# Band gap, surface energy, electron affinity and ionisation energy of films that contain gallium

We calculated the band gap, surface energy, electron affinity and ionisation energy of 7 films that contain gallium with LDA, running the calculations in CP2K 2026.2. The table gathers the results.

| crystal | crystal structure | film | band gap (eV) | surface energy (J/m²) | electron affinity (eV) | ionisation energy (eV) |
|---|---|---|---|---|---|---|
| GaAgSe2(110) | I-42d | 8.4 Å | 1.37 | 0.44 | 4.358 | 5.73 |
| GaAlP2(100) | P-4m2 | 13.4 Å | 0.84 | 1.07 | 4.759 | 5.60 |
| GaInSeS(100) | Pmn2_1 | 5.8 Å | 0.60 | 0.72 | 4.851 | 5.45 |
| AlGaCu2O4(10-10) | P-3m1 | 12.6 Å | 0.93 | 1.07 | 4.384 | 5.31 |
| AlGaB2N4(11-20) | P3m1 | 4.3 Å | 1.51 | 1.60 | 3.708 | 5.22 |
| GaInSb2(11-20) | P3m1 | 8.9 Å | 0.92 | 0.47 | 3.979 | 4.90 |
| AlGa2N3(010) | Immm | 4.2 Å | 1.37 | 1.29 | 3.450 | 4.82 |

As a rough rule, crystals with a larger electron affinity also tend to have a higher ionisation energy. GaInSeS(100) and GaAgSe2(110) run against this tendency. GaInSeS(100) has the larger electron affinity of the two (4.851 eV and 4.358 eV), while its ionisation energy is lower (5.45 eV and 5.73 eV).